We calculate the work function and mean nearest-neighbour distance of 18 films that contain molybdenum with PBE in CP2K, and the following table reports the results.

| crystal | crystal structure | film | work function (eV) | mean nearest-neighbour distance (Å) |
|---|---|---|---|---|
| Nb2ReMo(010) | – | 9 Å, Re at the surface | 4.71 | 2.7073 |
| MoGeAs(001) | – | 8 Å, As at the surface | 4.86 | 2.7050 |
| WMo(110) | – | 9 Å, W at the surface | 4.89 | 2.6978 |
| NbMo5(010) | Cmmm | 8.9 Å | 4.16 | 2.6936 |
| PtMo(100) | Pmma | 9.0 Å | 5.05 | 2.6841 |
| AgMo(110) | – | 9 Å, Ag at the surface | 4.56 | 2.6819 |
| Nb3Mo4(100) | C2/m | 10.1 Å | 3.79 | 2.6778 |
| TaNbMo2(110) | Heusler | 4.5 Å | 4.45 | 2.6531 |
| WMoSi2As2(010) | – | 8 Å, As at the surface | 4.88 | 2.6387 |
| Nb2ReMo2(100) | – | 13 Å, Re at the surface | 4.61 | 2.6316 |
| Al2WMoSi2(100) | – | 8 Å, Al at the surface | 3.44 | 2.6050 |
| CoNiMo2(101) | – | 8 Å, Ni at the surface | 4.91 | 2.5681 |
| W2MoSi6(001) | C222 | 19.8 Å | 4.43 | 2.5254 |
| CoMo2S4(001) | C2/m | 5.4 Å | 5.11 | 2.2695 |
| Ta3Mo3As2N4(10-10) | – | 8 Å, As at the surface | 4.76 | 2.2311 |
| TaMoN(100) | P4/nmm | 7.7 Å | 3.97 | 2.1099 |
| Mo2N(10-11) | R-3m | 7.3 Å | 3.96 | 2.1011 |
| WMoO4(010) | Cmmm | 7.0 Å | 5.55 | 1.9450 |

Nb2ReMo(010) shows the largest mean nearest-neighbour distance in the table (2.7073 Å), while WMoO4(010) shows the smallest (1.9450 Å). The work function does not follow the mean nearest-neighbour distance in any evident way here. Consider WMo(110) and Nb3Mo4(100). Their mean nearest-neighbour distance nearly coincides at 2.6978 Å and 2.6778 Å, while the work function takes the distinct values 4.89 eV and 3.79 eV.